Computed maximum atomic spin moment and gap between filled and empty levels for point defects in crystals that contain aluminium

For each of 14 point defects in crystals that contain aluminium, the table gives the maximum atomic spin moment and gap between filled and empty levels, computed with HSEsol using the VASP code. Before any of these values were calculated, the structures were relaxed using PBEsol.

| crystal | crystal structure | defect | max. spin moment of an atom (μB) | gap between filled and empty levels (eV) |
|---|---|---|---|---|
| Sc2AlInO6 | R3 | Ce-doped, cell of 40 atoms | 0.96 | 1.74 |
| Al6Te2Se3S | – | Sb-doped, sheet, cell of 36 atoms | 0.29 | 1.04 |
| ScAl2N3 | P3m1 | Sc vacancy, cell of 23 atoms | 0.55 | 0.90 |
| Al2B3N5 | Cm | Al vacancy (site 2 of 2), cell of 29 atoms | 0.49 | 0.61 |
| Al2AsP | R3m | Al vacancy (next to 3 As and 1 P), +1% biaxial strain in the (0001) plane, cell of 63 atoms | 0.28 | 0.59 |
| AlGaCu2O4 | P-3m1 | Hg-doped, cell of 32 atoms | 0.27 | 0.56 |
| AlGaIn2O6 | Cm | Cd-doped, cell of 30 atoms | 0.34 | 0.48 |
| Al2GaInO6 | P-3m1 | Cd-doped, cell of 40 atoms | 0.34 | 0.47 |
| AlGaTe2 | – | Ga-on-Te antisite (next to 3 Ga), sheet, cell of 36 atoms | 0.15 | 0.13 |
| AlAs | wurtzite | H interstitial, cell of 37 atoms | 0.07 | 0.08 |
| AlInP2 | P3m1 | Si-doped, cell of 36 atoms | 0.12 | 0.08 |
| Al3GaB2N6 | P31m | 25% Hg | 0.21 | 0.00 |
| Al4GaInN6 | P3m1 | C-doped, cell of 36 atoms | 0.28 | 0.00 |
| LiAlS2 | P3m1 | S-on-Li antisite, cell of 36 atoms | 0.03 | 0.00 |

No crystal in the table has a maximum atomic spin moment above that of Ce-doped Sc2AlInO6, which comes to 0.96 μB, and none falls below that of the S-on-Li antisite in LiAlS2, at 0.03 μB. A larger gap between filled and empty levels tends to go with a larger maximum atomic spin moment in this table.

One pair that breaks the pattern is the Ga-on-Te antisite in AlGaTe2 and C-doped Al4GaInN6. Although the Ga-on-Te antisite in AlGaTe2 has a larger gap between filled and empty levels (0.13 eV, compared with 0.00 eV for C-doped Al4GaInN6), its maximum atomic spin moment is smaller (0.15 μB, compared with 0.28 μB). A mean maximum atomic spin moment of 0.48 μB for the 4 crystals that contain oxygen compares with 0.25 μB for all the others.